The table below lists the volume per atom, formation energy and lattice parameter c of 8 crystals of space group P6/mmm that contain platinum. All values were calculated with PBEsol in the unnamed code.

| crystal | volume per atom (Å³) | formation energy (eV/atom) | c (Å) |
|---|---|---|---|
| SrGa2Pt3 | 18.1 | −0.870 | 3.9693 |
| LaPd3Pt2 | 18.1 | −0.605 | 4.3649 |
| LiPt5 | 17.2 | −0.058 | 4.3712 |
| CaPt5 | 17.8 | −0.501 | 4.3795 |
| YPt5 | 17.7 | −0.661 | 4.4100 |
| CaPt6B2 | 16.1 | −0.561 | 5.4622 |
| SrPt6B2 | 16.5 | −0.533 | 5.4642 |
| YPt6B2 | 16.1 | −0.680 | 5.4907 |

The lattice parameter c ranges from 3.9693 Å for SrGa2Pt3 to 5.4907 Å for YPt6B2. In general, the volume per atom tends to be smaller where the lattice parameter c is larger. This is a tendency, not a strict rule. Not all crystals follow the trend, as CaPt5 and LiPt5 show. The lattice parameter c is larger for CaPt5 (4.3795 Å versus 4.3712 Å), but the volume per atom of CaPt5, 17.8 Å³, is larger than that of LiPt5, 17.2 Å³. The table can be split into the 3 crystals that contain boron and the rest. The mean lattice parameter c is 5.4724 Å for the first group and 4.2990 Å for the second.